Calculations with HSE06+BSE in VASP 6.6.1 supplied the refractive indices at 589 nm with excitons shown for the 7 crystals of space group Cmcm in this table. Before these calculations, each structure was relaxed with HSE06. The column of mean atomic masses is derived from the formulas and is independent of the calculations.

\begin{tabular}{lrr}
\hline
crystal & refractive index at 589 nm, with excitons & mean atomic mass (u) \\
\hline
BaZnO2 & 2.11 & 58.68 \\
Ba2ZrTiO6 & 2.35 & 50.97 \\
SrZnO2 & 2.06 & 46.25 \\
MgZr2O5 & 2.01 & 35.84 \\
MgTi2O5 & 2.30 & 25.00 \\
NaBF4 & 1.35 & 18.30 \\
LiBF4 & 1.36 & 15.62 \\
\hline
\end{tabular}

The refractive index at 589 nm with excitons ranges from 1.35 for NaBF4 to 2.35 for Ba2ZrTiO6. On the whole, the refractive index at 589 nm with excitons follows the mean atomic mass. Where the mean atomic mass is higher, the refractive index at 589 nm with excitons is usually higher too. Among the crystals that break the pattern are SrZnO2 and MgTi2O5, where a higher mean atomic mass for SrZnO2 (46.25 u against 25.00 u) goes with a lower refractive index at 589 nm with excitons (2.06 against 2.30).